The table lists the elastic constant C33, basal-plane lattice thermal conductivity at 300 K and Poisson's ratio of 14 crystals of space group I-4m2. All values were calculated with PET-OMat-S in UPET.

| crystal | C33 (GPa) | basal-plane lattice thermal conductivity at 300 K (W/(m K)) | Poisson's ratio |
|---|---|---|---|
| GaB2SbAs2 | 163 | 55.78 | 0.216 |
| Ga2InP3 | 109 | 49.66 | 0.256 |
| AlGa2As2P | 105 | 37.94 | 0.243 |
| AlGa2In2P5 | 106 | 35.71 | 0.264 |
| AlIn2P3 | 96 | 32.91 | 0.269 |
| Al2In3P5 | 99 | 30.20 | 0.268 |
| AlGa2SbAs2 | 84 | 23.25 | 0.247 |
| Ga3SbP2 | 95 | 22.53 | 0.246 |
| AlGa2SbP2 | 95 | 19.11 | 0.256 |
| TiSiO4 | 287 | 17.97 | 0.310 |
| Al2InP2N | 110 | 16.66 | 0.294 |
| Zn2CdSeS2 | 81 | 12.70 | 0.307 |
| Al2InSb2As | 70 | 12.26 | 0.276 |
| Zn3TeS2 | 78 | 10.08 | 0.297 |

By Poisson's ratio, TiSiO4 comes out on top with 0.310 and GaB2SbAs2 at the bottom with 0.216. Where the basal-plane lattice thermal conductivity at 300 K is higher, the Poisson's ratio is usually lower.

The tendency does not hold for AlGa2In2P5 and Ga3SbP2. With 35.71 W/(m K), AlGa2In2P5 has a higher basal-plane lattice thermal conductivity at 300 K than Ga3SbP2 (22.53 W/(m K)), while its Poisson's ratio, 0.264, is higher than that of Ga3SbP2 (0.246). AlIn2P3 and AlGa2SbP2 break the pattern too. With 32.91 W/(m K), AlIn2P3 has the higher basal-plane lattice thermal conductivity at 300 K of the two, while AlGa2SbP2 has 19.11 W/(m K). Even so, AlIn2P3 has the higher Poisson's ratio: 0.269, compared with 0.256 for AlGa2SbP2. The mean Poisson's ratio is 0.247 among the 7 crystals that contain gallium and 0.289 among the others. Keep in mind that some of these crystals have only been described on paper. The calculations do not tell us whether all of them can be made.